# On the ionisation energy, band gap and electron affinity of films with (110) faces

In the table that follows, 12 films with (110) faces are listed together with their ionisation energy, band gap and electron affinity. These values were not measured but calculated, with HSE06 in VASP 6.6.1. Before these calculations, the structures had been relaxed with a different method, PBEsol.

```
crystal         crystal structure    film  ionisation energy (eV)  band gap (eV)  electron affinity (eV)
AlP(110)              zinc blende   5.8 Å                   6.067           1.04                    5.03
BiVO4(110)               I4_1/amd   5.2 Å                   8.801           4.75                    4.05
PbS(110)                rock salt  14.6 Å                   4.461           0.44                    4.02
InAs(110)             zinc blende  12.9 Å                   5.234           1.24                    3.99
GaAs(110)             zinc blende   8.0 Å                   5.361           1.67                    3.69
HfTiO4(110)                I4_1md   4.7 Å                   8.937           5.52                    3.42
BeSe(110)             zinc blende   7.3 Å                   6.637           3.48                    3.16
CdCN2(110)                  I-42d   3.4 Å                   6.123           3.70                    2.42
La2YCu3O6(110)               C2/m   3.6 Å                   5.003           3.17                    1.83
CaH2(110)                fluorite  17.1 Å                   3.255           1.44                    1.81
CsI(110)                CsCl type  15.9 Å                   5.617           4.43                    1.19
CsCl(110)               rock salt   7.3 Å                   6.278           5.10                    1.17
```

Where the band gap was larger, the ionisation energy was mostly higher too. An exception was found in La2YCu3O6(110) and AlP(110). Although the band gap was larger for La2YCu3O6(110) (3.17 eV) than for AlP(110) (1.04 eV), the ionisation energy of La2YCu3O6(110) was lower: 5.003 eV against 6.067 eV. CsI(110) and BeSe(110) also ran against the tendency. CsI(110) had the larger band gap, 4.43 eV against 3.48 eV, but its ionisation energy was lower, 5.617 eV compared with 6.637 eV.